Here are 7 crystals of space group P-31m with their lattice parameter c and volume per atom. The values come from vdW-DF-cx calculations run in SIESTA 5.4.2.

| crystal | c (Å) | volume per atom (Å³) |
|---|---|---|
| ScVI6 | 6.68 | 35.59 |
| Zr10AlIn6Sn | 5.89 | 21.76 |
| ScVF6 | 5.49 | 14.63 |
| SrBi2O6 | 5.34 | 16.62 |
| Zr10AlSi6Sn | 5.67 | 18.73 |
| PbSb2O6 | 5.36 | 15.22 |
| ScVCl6 | 6.05 | 24.78 |

The largest lattice parameter c belongs to ScVI6 (6.68 Å), the smallest to SrBi2O6 (5.34 Å). On the whole, lattice parameter c goes up with volume per atom: where the volume per atom is larger, the lattice parameter c tends to be larger too. SrBi2O6 and ScVF6 go against this. SrBi2O6 has the larger volume per atom of the two (16.62 Å³ against 14.63 Å³), yet its lattice parameter c is smaller: 5.34 Å against 5.49 Å. The 3 crystals that contain vanadium have a mean lattice parameter c of 6.07 Å, the others one of 5.56 Å.